## Elastic constant C12 and Young's modulus of crystals of three elements

Table below has 18 crystals of three elements. Columns: elastic constant C12 and Young's modulus. All values calculated with SG4 in VASP 6.6.1.

```
crystal                    C12 (GPa)  Young's modulus (GPa)
Hg3PbTe4 (P-43m)               32.92                  12.57
Ga2TeS2 (I4_1md)               12.37                  47.49
Ga2TeSe2 (I4_1md)              12.16                  39.00
Ga2In5N7 (R3m)                101.18                 150.71
SrGeO3 (cubic perovskite)     111.09                 307.73
MgGeN2 (I-42d)                102.68                 200.07
Sc2GaCu (P4/mmm)               27.54                 120.71
Ga2In5Sb7 (R3m)                31.71                  53.53
Al2CoRu (P4/mmm)              132.40                 300.10
Sc2ZnGa (P4/mmm)                9.29                 123.00
Sc2AlGa (P4/mmm)                0.19                 101.41
ScCuSe2 (I-42d)                58.04                  15.70
Ga2In5As7 (R3m)                40.46                  70.98
HfCdN2 (I4_1/amd)             169.51                 242.29
Ga3InSb4 (P-43m)               37.26                  63.67
BaGeO3 (cubic perovskite)     106.34                 283.38
Sc2GaAg (P4/mmm)               30.11                 103.62
Ca2MgO3 (P-3m1)                78.34                 196.84
```

Young's modulus runs from 12.57 GPa for Hg3PbTe4 up to 307.73 GPa for SrGeO3. Sorting by Young's modulus roughly sorts by elastic constant C12 too. A higher Young's modulus mostly goes with a higher elastic constant C12. Sc2ZnGa and ScCuSe2 go against this. Young's modulus: 123.00 GPa for Sc2ZnGa, 15.70 GPa for ScCuSe2. Elastic constant C12: 9.29 GPa for Sc2ZnGa, 58.04 GPa for ScCuSe2. So Sc2ZnGa has the higher Young's modulus but the lower elastic constant C12. A further exception is Sc2AlGa versus Hg3PbTe4. Sc2AlGa has Young's modulus 101.41 GPa and elastic constant C12 0.19 GPa. Hg3PbTe4 has Young's modulus 12.57 GPa and elastic constant C12 32.92 GPa. The higher Young's modulus goes with the lower elastic constant C12 here too. The 3 crystals that contain germanium average 263.73 GPa in Young's modulus. The others average 109.44 GPa.